### Computed minimum direct gap and effective electron mass for crystals of space group P3m1

For 10 crystals of space group P3m1, we calculate the minimum direct gap and effective electron mass with PBE, running the calculations in CP2K, and collect the results in the table below. The structures come from an earlier relaxation with PBEsol.

```
crystal        minimum direct gap (eV)  electron mass (mₑ)
Hf3SnO8                           4.03                1.06
Si2GeSnO8                         2.44                0.55
ScGaInN3                          1.80                0.37
Zn3CdS4                           1.63                0.16
WMoTeO9                           1.59                0.54
Y3ScGa4In4N12                     1.40                0.17
ZnCdSeS                           1.22                0.11
Al2Ga3InN6                        1.09                0.20
Zn5PbS6                           1.08                0.80
SiPbC2                            0.94                0.40
```

Knowing the minimum direct gap of a crystal here tells us little about its effective electron mass. Split the table in two: 3 crystals contain oxygen and average an effective electron mass of 0.72 mₑ, and the remaining ones average 0.32 mₑ. Some of these crystals exist only on paper, and calculations of this kind do not reveal which of them can be made.